**Computed shear modulus, bulk modulus and volume per atom: crystals of space group Cmcm**

The table lists shear modulus, bulk modulus and volume per atom for 7 crystals of space group Cmcm, calculated with LDA in CP2K. The densities are probably slightly too high, as LDA usually gives volumes slightly smaller than measured.

```
crystal,shear modulus (GPa),bulk modulus (GPa),volume per atom (Å³)
Si3Ge,64.2,91.3,20.065
Si,49.5,84.0,21.053
Si3Sn,52.3,79.8,22.526
InSb,14.2,35.1,26.685
InCl,10.4,27.7,26.167
InBr,11.2,27.1,29.094
InI,12.6,24.8,33.620
```

A higher bulk modulus mostly goes with a smaller volume per atom. An exception: InSb has the higher bulk modulus (35.1 GPa against 27.7 GPa for InCl) but a larger volume per atom (26.685 Å³ against 26.167 Å³).